Calculations with SevenNet-l3i5, carried out in SevenNet, provided the density, Young's modulus and formation energy of the 11 crystals that contain tin given in the table.

| crystal | density (g/cm³) | Young's modulus (GPa) | formation energy (eV/atom) |
|---|---|---|---|
| ZnAl6SnN8 (Pm) | 4.2 | 242.73 | -1.0519 |
| Cd3SnS4 (Cmmm) | 5.6 | 59.54 | -0.4747 |
| ZrHf2SnO8 (Cmmm) | 7.5 | 232.10 | -2.9873 |
| Cd4SiSnO8 (P2/m) | 7.0 | 123.36 | -1.4530 |
| Ni3CuAg2Sn2 (Pmm2) | 9.5 | 77.97 | -0.0688 |
| Sr2NbSnO6 (C2/m) | 5.8 | 140.69 | -2.4580 |
| SnPbTe2 (P4/mmm) | 7.0 | 55.05 | -0.3526 |
| Ba2ScSnO6 (Fm-3m) | 6.0 | 170.72 | -2.5394 |
| CuAgSn2 (Pmma) | 7.8 | 31.05 | 0.0213 |
| MgZnSn2O6 (R3) | 5.9 | 149.40 | -1.7959 |
| Al2SnPbO6 (P-3m1) | 6.3 | 112.52 | -1.9356 |

With 242.73 GPa, ZnAl6SnN8 has the highest Young's modulus of all crystals in the table, whereas the Young's modulus of CuAgSn2 is lowest, at 31.05 GPa. In general, a higher formation energy is accompanied by a lower Young's modulus. An exception to this trend is ZnAl6SnN8: its formation energy is higher than that of Sr2NbSnO6 (-1.0519 eV/atom vs -2.4580 eV/atom), yet its Young's modulus is higher (242.73 GPa vs 140.69 GPa).